Calculations with PBE+D3(BJ), carried out in CP2K 2026.2, give the density and mean nearest-neighbour distance of the 7 crystals that contain carbon listed below. The mean atomic mass follows from the chemical formula alone and is not a result of the calculations.

| crystal | structure | density (g/cm³) | mean nearest-neighbour distance (Å) | mean atomic mass (u) |
|---|---|---|---|---|
| GeSnPbC | P-4m2 | 7.148 | 2.44 | 102.6 |
| GeSn4C3 | Amm2 | 6.248 | 2.28 | 72.9 |
| Ga2CO | R3m | 5.485 | 1.98 | 41.9 |
| AlGa3C2O2 | Pm | 4.893 | 1.93 | 36.5 |
| Si5C3 | R3m | 3.249 | 1.88 | 22.1 |
| SiC | Pnnm | 3.103 | 1.74 | 20.0 |
| CaCO3 | R-3c | 2.683 | 1.51 | 20.0 |

Sorted by mean nearest-neighbour distance, the crystals stand in exactly the same order as when sorted by density, without exception. Of all the entries, GeSnPbC reaches the largest mean nearest-neighbour distance and CaCO3 the smallest mean nearest-neighbour distance, at 2.44 Å and 1.51 Å respectively.